This table covers 12 crystals of the CsCl type that contain palladium. Listed are maximum zone-centre phonon frequency without LO shift and formation energy, calculated at the PBEsol level with Quantum ESPRESSO 7.5.

```
crystal  max. phonon at Γ, no LO shift (cm⁻¹)  formation energy (eV/atom)
FePd                                    183.8                       0.088
AuPd                                    179.7                      -0.057
ScPd                                    167.7                      -0.909
InPd                                    143.8                      -0.539
MgPd                                    250.8                      -0.701
NiPd                                    227.4                       0.085
MnPd                                    210.3                      -0.105
CaPd                                    162.9                      -0.621
AlPd                                    238.5                      -0.892
CuPd                                    224.7                      -0.114
ZnPd                                    201.5                      -0.569
TiPd                                    175.8                      -0.486
```

Values of formation energy range from -0.909 eV/atom for ScPd to 0.088 eV/atom for FePd. The data show no consistent pattern between maximum zone-centre phonon frequency without LO shift and formation energy.